# Point defects in crystals that contain germanium: outward shift of the neighbours and density of states near the Fermi level

In the following table I have gathered the outward shift of the neighbours and density of states near the Fermi level of 15 point defects in crystals that contain germanium, which were obtained from PBEsol calculations carried out in VASP.

| crystal | crystal structure | defect | mean outward shift of neighbours (Å) | DOS within 0.4 eV of the Fermi level (states/eV per atom) |
|---|---|---|---|---|
| Co4SiGe | Pmc2_1 | Ge-on-Co antisite (next to 8 Co, 2 Ge and 3 Si), cell of 24 atoms | 0.03 | 0.89 |
| Si4GeC3 | P-43m | C vacancy, cell of 31 atoms | 0.08 | 0.05 |
| Si6GeC3 | Cm | Si vacancy (site 6 of 6), cell of 29 atoms | 0.31 | 0.18 |
| Ti4AlGeC2 | P-6m2 | Ge vacancy, cell of 31 atoms | 0.00 | 0.48 |
| Si4Ge2SnC3 | P3m1 | Si-on-C antisite (next to 3 Si and 1 Sn), cell of 30 atoms | 0.27 | 0.18 |
| Si2GeSnC2 | P3m1 | C-on-Ge antisite, cell of 24 atoms | −0.25 | 0.13 |
| PtGe2 | Pnnm | Pt vacancy, cell of 23 atoms | −0.14 | 0.39 |
| Pd4SiGe | P-6 | Si vacancy (site 1 of 2), cell of 35 atoms | 0.03 | 0.32 |
| Si4GeSn3 | R3m | Si vacancy (site 3 of 4), cell of 31 atoms | −0.25 | 0.18 |
| Pt2SiGe | Pmma | Ge-on-Pt antisite (next to 2 Ge and 4 Si), cell of 32 atoms | 0.05 | 0.31 |
| ScAuGe | P6_3mc | Au-on-Sc antisite, cell of 36 atoms | −0.01 | 0.26 |
| W2MoSi5Ge | I4mm | Mo-on-Si antisite (site 3 of 5), cell of 36 atoms | 0.03 | 0.28 |
| Ti3Ir3Si2Ge | P-6 | Ir-on-Si antisite (next to 6 Ir and 3 Ti), cell of 27 atoms | 0.04 | 0.59 |
| Si2GeC | R3m | Ge-on-Si antisite (next to 1 C), cell of 28 atoms | 0.04 | 0.15 |
| GeSn | P3m1 | Sn-on-Ge antisite (site 1 of 3), cell of 24 atoms | 0.12 | 0.15 |

There is no clear link between the density of states near the Fermi level and the outward shift of the neighbours in the data collected here.